Below are Fermi velocity and density of states at the Fermi level of 6 crystals that contain titanium. None of the values is measured. They were computed in FLEUR MaX-R8.1 with WC. Before these calculations, each structure was relaxed with PBEsol. Unlike the other columns, the mean atomic mass is taken from the formula.

```
crystal   structure  mean atomic mass (u)  mean Fermi velocity (×10⁵ m/s)  DOS at the Fermi level (states/eV per atom)
Ti3Ag    Cu3Au type                    63                            1.54                                          2.2
TiSi2      fluorite                    35                            3.14                                          1.3
Ti3Sn    Cu3Au type                    66                            2.04                                          1.2
Ti3Zn    Cu3Au type                    52                            2.00                                          1.0
TiCu         P4/nmm                    56                            3.91                                          0.6
TiAlW         P-6m2                    86                            5.07                                          0.4
```

Sorting by density of states at the Fermi level roughly reverses the order by Fermi velocity. The crystals with a higher density of states at the Fermi level mostly show a lower Fermi velocity. TiSi2 and Ti3Zn form an exception. TiSi2 has a higher density of states at the Fermi level (1.3 states/eV per atom against 1.0 states/eV per atom). Its Fermi velocity is higher all the same (3.14 ×10⁵ m/s against 2.00 ×10⁵ m/s). At the top of the Fermi velocity range is TiAlW, with 5.07 ×10⁵ m/s. At the bottom is Ti3Ag, with 1.54 ×10⁵ m/s.